The table lists the band gap and energy above the bulk of 12 sheets that contain gallium, all calculated with PBE+D3(BJ) in VASP.

| crystal | form | band gap (eV) | energy above the bulk (J/m²) |
|---|---|---|---|
| LaGaTe3 | single layer | 0.00 | 0.45 |
| GaTlGe2Te2 | single layer | 0.00 | 0.35 |
| GaInO2 | 4 layers | 0.00 | 0.49 |
| GaCuSb2Se5 | 2 layers | 0.00 | 0.44 |
| MnAlGaSe4 | 2 layers | 0.00 | 0.43 |
| GaSb3Te2Se4 | single layer | 0.27 | 0.46 |
| GaTlSeS | single layer | 0.41 | 0.33 |
| GaSb2AsP2 | single layer | 0.52 | 0.47 |
| Ga5InTe5Se | single layer | 1.30 | 0.32 |
| Ga8Se5S3 | 2 layers | 1.66 | 0.30 |
| Ga3SeS2 | 2 layers | 1.78 | 0.31 |
| Ga6SeS5 | 2 layers | 1.85 | 0.31 |

The 4 crystals that contain sulfur have a mean band gap of 1.43 eV, the others one of 0.26 eV. The band gap and the energy above the bulk mostly move in opposite directions in this table. Compare GaSb2AsP2 with GaTlGe2Te2: the band gap of GaSb2AsP2, 0.52 eV, exceeds that of GaTlGe2Te2, 0.00 eV, yet the energy above the bulk of GaSb2AsP2, 0.47 J/m², is higher than the 0.35 J/m² of GaTlGe2Te2.